# The formation energy, degree of spin polarisation near the Fermi level and net spin moment per atom of crystals of space group R3m that contain cobalt as calculated

The table below lists the formation energy, degree of spin polarisation near the Fermi level and net spin moment per atom of 15 crystals of space group R3m that contain cobalt, as I calculated them with PBEsol in VASP 6.6.1. The mean atomic mass is listed for reference and follows from the formula alone.

| crystal | formation energy (eV/atom) | degree of spin polarisation (%) | mean atomic mass (u) | net moment per atom (μB) |
|---|---|---|---|---|
| TiCrCo2Sb2 | −0.321 | 100 | 76.9 | 0.333 |
| CoAgBr2 | −0.024 | 97 | 81.7 | 0.505 |
| Co3Ni3Pt | 0.050 | 73 | 78.3 | 1.014 |
| Co2NiPt | 0.036 | 68 | 92.9 | 1.056 |
| Co2Cu4Pt | 0.088 | 58 | 81.0 | 0.498 |
| AlCoAg | 0.035 | 40 | 64.6 | 0.310 |
| AlCoPt2 | −0.296 | 37 | 119.0 | 0.308 |
| Ti2Al3Co3 | 0.050 | 34 | 44.2 | 0.534 |
| Co3PtRh | 0.075 | 31 | 95.0 | 1.169 |
| CdCoSe2 | −0.155 | 23 | 82.3 | 0.478 |
| CdCoTe2 | 0.036 | 22 | 106.6 | 0.427 |
| Li4In2CoAu | −0.250 | 17 | 64.2 | 0.050 |
| Hf2CoNiSi2 | −0.734 | 15 | 88.5 | 0.089 |
| Co3Si2SeS | −0.310 | 5 | 49.1 | 0.040 |
| CdCoS2 | −0.291 | 4 | 58.9 | 0.452 |

- Of the crystals listed, Co3PtRh has the largest net spin moment per atom (1.169 μB) and Co3Si2SeS the smallest net spin moment per atom (0.040 μB).
- Where the formation energy is higher, the net spin moment per atom tends to be larger too.
- The tendency does not hold for Co2Cu4Pt and Co2NiPt. The formation energy of Co2Cu4Pt is higher (0.088 eV/atom against 0.036 eV/atom), but its net spin moment per atom (0.498 μB) is smaller than that of Co2NiPt (1.056 μB).
- The same break occurs between Li4In2CoAu and TiCrCo2Sb2, too. In my data Li4In2CoAu has a formation energy of −0.250 eV/atom and TiCrCo2Sb2 one of −0.321 eV/atom, so the formation energy of Li4In2CoAu is higher. Even so, the net spin moment per atom of Li4In2CoAu comes out at 0.050 μB, which is smaller than the 0.333 μB of TiCrCo2Sb2.
- Separating out the 5 crystals that contain platinum gives a mean net spin moment per atom of 0.809 μB for them and 0.322 μB for the rest.